**Calculated basal-plane Drude plasma energy and Debye temperature, crystals of space group P4/mmm that contain molybdenum**

The table lists basal-plane Drude plasma energy and Debye temperature for 17 crystals of space group P4/mmm that contain molybdenum. I calculated all values with PBEsol in the unnamed plane-wave code.

| crystal | basal-plane Drude plasma energy (eV) | elastic Debye temperature (K) |
|---|---|---|
| NbAlMo2 | 3.57 | 411.16 |
| InMo3 | 3.96 | 359.37 |
| Ti3Cu2Mo | 4.41 | 348.35 |
| Ti2GaMo | 4.56 | 395.60 |
| Ti2NiMo | 4.76 | 360.08 |
| AlRh2Mo | 5.33 | 523.86 |
| NbRuMo2 | 5.67 | 403.97 |
| Ti3Ru2Mo | 5.89 | 443.59 |
| Pt2WMo | 6.72 | 396.42 |
| AlRu3Mo2 | 7.33 | 461.70 |
| TaMo2 | 7.50 | 382.48 |
| PtWMo2 | 7.56 | 389.00 |
| NbMo5 | 7.93 | 450.71 |
| Ta2VMo3 | 7.96 | 332.85 |
| NbVMo2 | 8.04 | 408.86 |
| Ta3Mo | 8.07 | 255.88 |
| CuMo | 8.73 | 358.92 |

The Debye temperature is highest for AlRh2Mo, with 523.86 K, and lowest for Ta3Mo, with 255.88 K. The Debye temperature and the basal-plane Drude plasma energy show no clear connection here.